The following table gives formation energy and density of states near the Fermi level for each of 17 crystals that contain niobium, as calculated at the PBEsol level in Quantum ESPRESSO.

```
crystal    structure  formation energy (eV/atom)  DOS within 0.2 eV of the Fermi level (states/eV per atom)
Nb4N5           I4/m                       -1.27                                                      0.206
Zr2HfNbN4        R3m                       -1.78                                                      0.365
TaNbN2          P3m1                       -0.92                                                      0.248
Nb5Al2C3        R-3m                       -0.62                                                      0.304
HfTiNbC3        I4mm                       -0.85                                                      0.263
TaNb4C5        P-6m2                       -0.22                                                      0.794
Nb3WMo3          R3m                        0.31                                                      0.840
HfTaNbC3        Imm2                       -0.80                                                      0.293
Zr2NbO6       I4/mmm                       -3.13                                                      0.514
NbWC2         P4/mmm                       -0.23                                                      0.402
NbPSe           Immm                       -0.82                                                      0.471
TaNbRu2      Heusler                       -0.21                                                      1.561
Sr2TiNbO6     P4/mmm                       -3.13                                                      0.190
NbAl            Cmmm                       -0.30                                                      0.458
YNbCoAu         Amm2                       -0.16                                                      0.524
ZrNbW2N2        Amm2                       -0.69                                                      0.605
Zr2NbN3        P-3m1                       -1.72                                                      0.357
```

There is a general tendency for the formation energy to be higher in crystals whose density of states near the Fermi level is higher. Not every pair follows the rule. For Zr2NbO6 the density of states near the Fermi level is 0.514 states/eV per atom and for HfTaNbC3 it is 0.293 states/eV per atom, yet the formation energy of Zr2NbO6 (-3.13 eV/atom) is lower than that of HfTaNbC3 (-0.80 eV/atom). The same kind of deviation is seen between Zr2HfNbN4 and HfTiNbC3. The density of states near the Fermi level of Zr2HfNbN4 is higher than that of HfTiNbC3 (0.365 states/eV per atom and 0.263 states/eV per atom), and yet the formation energy of Zr2HfNbN4 is lower, at -1.78 eV/atom against -0.85 eV/atom.